Computed lattice parameters a of crystals with the zinc-blende structure

For 11 crystals with the zinc-blende structure, the lattice parameters a were calculated with PBE, using VASP 6.6.1, and are given in the following table. No calculation enters the mean atomic mass, which is given by the formula of each crystal.

| crystal | a (Å) | mean atomic mass (u) |
|---|---|---|
| CsAg | 8.523 | 120 |
| IrBi | 6.137 | 201 |
| InP | 5.958 | 73 |
| ZnSe | 5.739 | 72 |
| PbO | 5.662 | 112 |
| WSi | 5.585 | 106 |
| LiBe | 5.399 | 8 |
| SiO | 4.846 | 22 |
| WC | 4.702 | 98 |
| CuO | 4.531 | 40 |
| SiC | 4.380 | 20 |

Of all crystals listed, CsAg has the largest lattice parameter a (8.523 Å) and SiC the smallest (4.380 Å). The mean atomic mass and the lattice parameter a tend to rise together across the table. Of CuO and LiBe, it is CuO that has the higher mean atomic mass (40 u, against 8 u for LiBe). Its lattice parameter a, however, is smaller: 4.531 Å against 5.399 Å.